Ionisation energy and band gap of films with (001) faces

Here we look at 6 films with (001) faces. For each one, the ionisation energy and band gap were computed with PBE, using PySCF, and the results are collected in the table. The structures used here were relaxed beforehand with PBEsol, another method.

```
crystal     crystal structure             film  ionisation energy (eV)  band gap (eV)
RuSe2(001)               Pa-3            8.9 Å                   4.876          0.622
SnS2(001)               Fd-3m           10.3 Å                   5.894          0.868
Ge(001)               diamond  7.1 Å, H-capped                   5.012          1.530
PbS(001)            rock salt            5.9 Å                   4.360          1.643
CaS(001)            rock salt           14.1 Å                   4.867          2.454
CsI(001)            rock salt            3.8 Å                   5.209          3.869
```

Knowing the band gap of a crystal in this table tells you little about its ionisation energy. The highest ionisation energy belongs to SnS2(001) (5.894 eV), the lowest to PbS(001) (4.360 eV).